### Crystals that contain hafnium: band gaps

For 8 crystals that contain hafnium, we calculated the band gaps with LDA, running FLEUR. Here is what came out. The crystal structures were relaxed beforehand with PBE+D3(BJ). We did not calculate the mean atomic mass. It is simply worked out from the formula.

| crystal | structure | band gap (eV) | mean atomic mass (u) |
|---|---|---|---|
| HfNCl | Pmmn | 2.0 | 76.0 |
| ZrHf2S6 | C2/m | 0.6 | 71.2 |
| ZrHfSe2S2 | P3m1 | 0.3 | 82.0 |
| HfSiTe4 | Cmc2_1 | 0.2 | 119.5 |
| HfPtSe4 | C2/m | 0.0 | 114.9 |
| HfPtTe4 | P2/m | 0.0 | 147.3 |
| Hf2VSnSe8 | P-3m1 | 0.0 | 96.5 |
| HfTiTe2Se2 | P2/m | 0.0 | 106.6 |

Where the band gap is larger, the mean atomic mass is usually lower. A case that breaks the pattern is HfSiTe4 next to Hf2VSnSe8. Its band gap is larger, 0.2 eV compared with 0.0 eV, and still its mean atomic mass is higher, 119.5 u compared with 96.5 u. The 4 crystals that contain selenium have a mean band gap of 0.1 eV, compared with 0.7 eV for the rest.